# Values of densities of states at the Fermi level for crystals of four elements

This table lists the densities of states at the Fermi level of 9 crystals of four elements, calculated with PBEsol in GPAW. Before these calculations, all structures had been relaxed with PBE. Unlike the other columns, the mean atomic mass is simply worked out from each formula.

| crystal | structure | mean atomic mass (u) | DOS at the Fermi level (states/eV per atom) |
|---|---|---|---|
| TiFe2BiO6 | R3 | 46 | 1.3 |
| TiRu2BiO6 | R3 | 55 | 1.1 |
| GaInGeSe4 | I-4m2 | 82 | 0.4 |
| Co3PtSi3Ge | Pm | 66 | 0.3 |
| GaGeBiSe4 | I-4m2 | 95 | 0.3 |
| InGeBiSe4 | I-4m2 | 102 | 0.2 |
| Ga2In2AsN3 | Cm | 61 | 0.1 |
| Al2Ga2AsN3 | Cm | 39 | 0.1 |
| Ga2Sb2AsN3 | Cm | 62 | 0.0 |

The highest density of states at the Fermi level in the table belongs to TiFe2BiO6, at 1.3 states/eV per atom, and the lowest density of states at the Fermi level belongs to Ga2Sb2AsN3, at 0.0 states/eV per atom. There is no clear connection between the mean atomic mass and the density of states at the Fermi level for these crystals. For the 5 crystals that contain gallium, the mean density of states at the Fermi level comes to 0.2 states/eV per atom. The remaining crystals average 0.7 states/eV per atom.